## Electron affinity, minimum direct gap and ionisation energy of films with (110) faces

For each of 8 films with (110) faces, the following table gives the electron affinity, minimum direct gap and ionisation energy as calculated with PBE0@PBE in GPAW 26.7.0. All crystal structures were relaxed beforehand with PBEsol.

```
crystal,crystal structure,film,electron affinity (eV),minimum direct gap (eV),ionisation energy (eV)
MgWO4(110),I4_1/amd,4.8 Å,3.002,5.965,8.97
ZnS(110),zinc blende,5.7 Å,3.052,4.398,7.21
MgCdSe2(110),I-42d,17.0 Å,3.623,3.391,7.01
MgSiN2(110),I-42d,9.8 Å,1.965,4.873,6.64
NaC(110),I4_1/acd,7.1 Å,0.943,5.350,6.26
CsI(110),CsCl type,19.1 Å,0.835,5.197,6.03
BaS(110),rock salt,9.1 Å,1.114,3.939,4.96
C(110),diamond,"7.5 Å, H-capped",0.506,3.600,4.11
```

Crystals with a higher ionisation energy tend to have a larger electron affinity as well. This does not hold for MgWO4(110) compared with MgCdSe2(110). With a higher ionisation energy, 8.97 eV versus 7.01 eV, MgWO4(110) nonetheless has a smaller electron affinity, 3.002 eV versus 3.623 eV. At the upper end of the range of electron affinity lies MgCdSe2(110) with 3.623 eV, and at the lower end C(110) with 0.506 eV. Splitting the table into the 3 crystals that contain magnesium and the rest gives mean values of electron affinity of 2.863 eV and 1.290 eV, respectively.